### Effective electron mass and volume per atom of crystals of space group I4mm

The following table gives calculated values of effective electron mass and volume per atom for 12 crystals of space group I4mm. All calculations used r2SCAN and were run in VASP 6.6.1.

\begin{tabular}{lrr}
\hline
crystal & electron mass (mₑ) & volume per atom (Å³) \\
\hline
Ba2Ca2BiSbS & 0.238 & 36.078 \\
Cs2SnBr5Cl & 0.442 & 36.032 \\
Ca2Pb2BiSbS & 0.257 & 32.428 \\
Rb2KAsClF5 & 1.718 & 25.672 \\
Cs2InAgClF5 & 0.448 & 20.641 \\
ZrHfPb2O6 & 0.328 & 14.386 \\
BaCaHf2O6 & 0.607 & 14.098 \\
HfSnPb2O6 & 0.324 & 13.929 \\
Sr3HfTiO7 & 0.719 & 13.842 \\
ZrTiGe2O6 & 0.432 & 13.408 \\
LaMgScO4 & 0.650 & 12.261 \\
Sc3GaInN5 & 0.320 & 11.406 \\
\hline
\end{tabular}

The volume per atom is largest for Ba2Ca2BiSbS and smallest for Sc3GaInN5, at 36.078 Å³ and 11.406 Å³ respectively. The volume per atom and the effective electron mass show no clear relation in this table. The 6 crystals that contain oxygen have a mean volume per atom of 13.654 Å³. The others have a mean of 27.043 Å³.